**Crystals that contain strontium: computed volume per atom and maximum zone-centre phonon frequency without LO shift**

Calculations with PET-OMat-S, carried out in UPET 0.3.1, give the volume per atom and maximum zone-centre phonon frequency without LO shift of the 19 crystals that contain strontium listed below.

```
crystal              volume per atom (Å³)  max. phonon at Γ, no LO shift (cm⁻¹)
Sr2MgMoO6 (I4/m)                    12.68                                 774.7
Sr2TaGaO6 (Fm-3m)                   12.72                                 832.6
SrCo2O3 (Cmmm)                      13.69                                 608.4
Sr2HfPbO6 (P4/mmm)                  14.88                                 728.1
SrF2 (fluorite)                     16.82                                 270.7
SrZrGa4Pd4 (P4mm)                   18.96                                 274.1
SrNiAgAs2 (I-4m2)                   20.09                                 206.7
SrSi2 (P4_132)                      23.53                                 404.0
Sr3Hf3In2C2 (P-4m2)                 23.61                                 587.9
Sr3Zr3Co2Ni2 (Cm)                   23.76                                 235.8
SrTiBePb2 (P4/nmm)                  24.89                                 379.4
SrCd3Se4 (Pm-3m)                    25.87                                 209.9
SrCdP (P-6m2)                       26.15                                 235.5
SrCd2S3 (Cmmm)                      26.80                                 289.7
SrCaAsCl (Pmmm)                     28.99                                 221.4
SrZrBi2 (R-3m)                      32.48                                 147.1
Sr2LuIn (Heusler)                   35.73                                 109.6
Sr3As2 (Immm)                       40.82                                 151.9
Cs5Sr2Bi3 (I4/mmm)                  53.07                                 101.3
```

At one end of the range lies Cs5Sr2Bi3, with a volume per atom of 53.07 Å³. At the other lies Sr2MgMoO6, with 12.68 Å³. Where the maximum zone-centre phonon frequency without LO shift is higher, the volume per atom is mostly smaller.

Against this trend, SrCd2S3 has a higher maximum zone-centre phonon frequency without LO shift than SrNiAgAs2 (289.7 cm⁻¹ and 206.7 cm⁻¹), but a volume per atom that is larger, 26.80 Å³ as opposed to 20.09 Å³. The 4 crystals that contain oxygen have a mean volume per atom of 13.49 Å³, the others one of 28.10 Å³.